For 11 crystals that contain cobalt I calculated the elastic constant C11, transverse speed of sound and density with SevenNet-l3i5 in SevenNet. The results are in the table that follows.

| crystal | structure | C11 (GPa) | transverse speed of sound (km/s) | density (g/cm³) |
|---|---|---|---|---|
| CoRuSi4 | R-3m | 169.7 | 2.0 | 5.42 |
| AlCoNi | half-Heusler | 182.4 | 2.2 | 5.99 |
| Ti3Co5 | Im-3m | 190.5 | 2.3 | 7.41 |
| Co2IrSi6 | P-3m1 | 191.0 | 1.7 | 6.48 |
| Al2CoCu2 | R3m | 242.6 | 3.0 | 6.19 |
| TiCoSi | half-Heusler | 254.5 | 2.9 | 5.26 |
| Al2CoIr | P4/mmm | 287.0 | 2.9 | 10.11 |
| HfCo4Mo | F-43m | 309.4 | 2.6 | 11.03 |
| AlCo4Ge | P-6m2 | 317.4 | 2.8 | 8.02 |
| TiCo6W | P-6m2 | 341.4 | 2.7 | 10.44 |
| Cr4FeCoB4 | P4/m | 429.2 | 4.4 | 6.84 |

- Of all entries, Cr4FeCoB4 shows the highest transverse speed of sound (4.4 km/s), while Co2IrSi6 shows the lowest transverse speed of sound (1.7 km/s).
- I see a tendency for the transverse speed of sound to follow the elastic constant C11: where the elastic constant C11 is higher, the transverse speed of sound is mostly higher too.
- One exception is TiCo6W: its elastic constant C11 is higher than that of Al2CoCu2 (341.4 GPa against 242.6 GPa), yet its transverse speed of sound is lower (2.7 km/s against 3.0 km/s).
- A further counterexample is Co2IrSi6 compared with AlCoNi. The elastic constant C11 of Co2IrSi6 is higher (191.0 GPa vs. 182.4 GPa), while its transverse speed of sound of 1.7 km/s is lower than the 2.2 km/s I computed for AlCoNi.
- The 3 crystals that contain silicon have a mean transverse speed of sound of 2.2 km/s. For the others the mean is 2.9 km/s.